# Calculated mean nearest-neighbour distance, electron affinity and band gap of films that contain arsenic

The table below lists the mean nearest-neighbour distance, electron affinity and band gap of 9 films that contain arsenic, all calculated with PBEsol in VASP 6.6.1.

```
crystal	crystal structure	film	mean nearest-neighbour distance (Å)	electron affinity (eV)	band gap (eV)
Al5As2P3(11-20)	R3m	7.9 Å	2.367	4.434	1.2
In3As2N(11-20)	P3m1	6.0 Å	2.375	4.536	0.4
Ga3As2N(100)	Imm2	5.6 Å	2.095	4.581	0.6
GaAlAs2(110)	Pmn2_1	10.8 Å	2.479	3.998	1.0
AlIn4As5(11-20)	R3m	4.2 Å	2.536	3.660	1.6
Al5As4P(010)	Cm	6.0 Å	2.409	5.174	0.3
Ga3SbAsP(11-20)	P3m1	6.1 Å	2.431	4.849	0.2
Al4GaSb2As3(11-20)	R3m	8.3 Å	2.507	4.265	0.8
AlGa2In2As5(100)	Imm2	8.2 Å	2.484	4.058	0.9
```

The mean nearest-neighbour distance and the electron affinity tend to move in opposite directions in this table, although not without exception. Compared with Al5As2P3(11-20), Ga3SbAsP(11-20) has the larger mean nearest-neighbour distance (2.431 Å against 2.367 Å), yet its electron affinity of 4.849 eV is larger than the 4.434 eV of Al5As2P3(11-20). The largest mean nearest-neighbour distance in this table is that of AlIn4As5(11-20), 2.536 Å, while the smallest is that of Ga3As2N(100), 2.095 Å.